# On the minimum direct gaps of crystals that contain zinc

We calculated the minimum direct gaps of 16 crystals that contain zinc with PBE in FLEUR. The table reports the results. The structures used here come from an earlier relaxation with PBEsol. No calculation enters the mean atomic mass. It is derived from the formula of each crystal.

| crystal | structure | minimum direct gap (eV) | mean atomic mass (u) |
|---|---|---|---|
| ZnHg2Te3 | C2 | 0.77 | 142 |
| ZnTe | P6_422 | 0.53 | 96 |
| Zn3CdSe4 | P-43m | 1.10 | 78 |
| Zn4TeSeS2 | P3m1 | 0.35 | 67 |
| MgZnSe2 | Cm | 1.88 | 62 |
| MgZn6HgS8 | P3m1 | 1.20 | 55 |
| Zn4CdS5 | R3m | 1.67 | 53 |
| K4ZnAs2 | R-3m | 0.89 | 53 |
| LaZn2SbO6 | R-3 | 2.90 | 49 |
| CaZn2P2 | P-3m1 | 1.09 | 47 |
| ZnBeS2 | P-4m2 | 3.19 | 35 |
| MgZn2O3 | P6_3mc | 1.42 | 34 |
| Zn3BeO4 | I-42m | 1.67 | 34 |
| KZnF3 | cubic perovskite | 5.70 | 32 |
| NaZnF3 | cubic perovskite | 5.48 | 29 |
| ZnSiO3 | Pnma | 3.83 | 28 |

Where the minimum direct gap is larger, the mean atomic mass is usually lower. One exception is MgZnSe2. Its minimum direct gap of 1.88 eV exceeds the 1.09 eV of CaZn2P2, but its mean atomic mass (62 u) is higher than that of CaZn2P2 (47 u). The minimum direct gap ranges from 0.35 eV for Zn4TeSeS2 to 5.70 eV for KZnF3. The 3 crystals that contain tellurium have a mean minimum direct gap of 0.55 eV. The others average 2.46 eV.

Such calculations cannot establish that all of these crystals can be made. Some of them have only been described on paper.